Calculations with PET-OMat-S, carried out in UPET 0.3.1, provided the maximum zone-centre phonon frequency without LO shift and mean nearest-neighbour distance of the 7 crystals that contain carbon given in the table.

```
crystal	max. phonon at Γ, no LO shift (cm⁻¹)	mean nearest-neighbour distance (Å)
Hf2SiC3 (Cm)	971.9	1.88
Ge4C (C2/m)	619.2	2.12
TaWCN (P4/mmm)	555.4	2.18
NbMoCN (P4/mmm)	499.3	2.20
HfNb4C5 (R-3m)	636.4	2.26
Si3Ge5Sn3C (P3m1)	519.9	2.40
Na6TeC (P-6m2)	329.9	2.74
```

Of the crystals listed, Hf2SiC3 has the highest maximum zone-centre phonon frequency without LO shift (971.9 cm⁻¹) and Na6TeC the lowest maximum zone-centre phonon frequency without LO shift (329.9 cm⁻¹). In general, a larger mean nearest-neighbour distance is accompanied by a lower maximum zone-centre phonon frequency without LO shift. One deviation from the trend is found when HfNb4C5 is compared with TaWCN: with a larger mean nearest-neighbour distance (2.26 Å against 2.18 Å), HfNb4C5 nevertheless has a maximum zone-centre phonon frequency without LO shift that is higher (636.4 cm⁻¹ against 555.4 cm⁻¹).